# Table of basal-plane thermal expansion coefficient at 300 K, elastic constant C33 and shear modulus for crystals of space group P6_3/mmc

For 15 crystals of space group P6_3/mmc, the table gives the basal-plane thermal expansion coefficient at 300 K, elastic constant C33 and shear modulus as calculated with PET-OMAD-S in UPET.

<table>
<tr><th>crystal</th><th>basal-plane thermal expansion coefficient at 300 K (×10⁻⁶/K)</th><th>C33 (GPa)</th><th>shear modulus (GPa)</th></tr>
<tr><td>OsB2</td><td>4.5</td><td>792</td><td>171</td></tr>
<tr><td>GaCuO2</td><td>11.2</td><td>487</td><td>55</td></tr>
<tr><td>CoAgO2</td><td>9.3</td><td>373</td><td>63</td></tr>
<tr><td>ZrBeSi</td><td>10.7</td><td>251</td><td>117</td></tr>
<tr><td>HfBeSi</td><td>8.9</td><td>249</td><td>123</td></tr>
<tr><td>Ti3Ga</td><td>2.6</td><td>213</td><td>58</td></tr>
<tr><td>KNbS2</td><td>14.6</td><td>160</td><td>40</td></tr>
<tr><td>LiNbS2</td><td>7.4</td><td>124</td><td>53</td></tr>
<tr><td>Li3P</td><td>25.9</td><td>110</td><td>34</td></tr>
<tr><td>SrLiP</td><td>24.7</td><td>63</td><td>35</td></tr>
<tr><td>BaAgBi</td><td>12.2</td><td>39</td><td>23</td></tr>
<tr><td>BaLiBi</td><td>27.0</td><td>37</td><td>21</td></tr>
<tr><td>KCuTe</td><td>11.5</td><td>34</td><td>20</td></tr>
<tr><td>RbAuTe</td><td>10.0</td><td>28</td><td>16</td></tr>
<tr><td>K3Bi</td><td>42.2</td><td>23</td><td>6</td></tr>
</table>

The shear modulus and the elastic constant C33 tend to rise together. Compare HfBeSi with GaCuO2: the shear modulus is 123 GPa and 55 GPa, so HfBeSi has the higher shear modulus. The elastic constant C33 of HfBeSi (249 GPa) is nevertheless lower than that of GaCuO2 (487 GPa).